In the table, 10 aluminium vacancies appear with their maximum shift of a host atom and outward shift of the neighbours. Each value was calculated with PET-OMat-S in UPET 0.3.1.

| crystal | crystal structure | defect | max. shift of a host atom (Å) | mean outward shift of neighbours (Å) |
|---|---|---|---|---|
| TiAl2 | Cmcm | Al vacancy (next to 6 Al and 6 Ti), cell of 35 atoms | 0.0 | -0.01 |
| Al3Cu | P-3m1 | Al vacancy (next to 9 Al and 3 Cu), cell of 35 atoms | 0.0 | -0.03 |
| TiTaAl2 | C2/m | Al vacancy (next to 4 Al, 5 Ta and 3 Ti), cell of 35 atoms | 0.0 | -0.01 |
| Al5InP6 | C222 | Al vacancy (site 3 of 3), cell of 23 atoms | 0.1 | -0.04 |
| AlCu | R-3m | Al vacancy, cell of 31 atoms | 0.1 | -0.03 |
| Al2SiO5 | Pnma | Al vacancy (4-fold site), cell of 31 atoms | 0.2 | 0.10 |
| GaAl3N4 | P3m1 | Al vacancy (site 3 of 3), cell of 31 atoms | 0.2 | 0.21 |
| Al2CuO4 | spinel | Al vacancy, cell of 27 atoms | 0.2 | 0.19 |
| Al3SbAs2 | P3m1 | Al vacancy (site 3 of 6), cell of 35 atoms | 0.5 | -0.16 |
| Al2SbP | R3m | Al vacancy (next to 3 P and 1 Sb), cell of 27 atoms | 0.5 | -0.09 |

The largest outward shift of the neighbours in the table belonged to the Al vacancy in GaAl3N4, at 0.21 Å, while the Al vacancy in Al3SbAs2 had the smallest outward shift of the neighbours, at -0.16 Å. Comparing the columns for maximum shift of a host atom and outward shift of the neighbours revealed no clear tendency in either direction.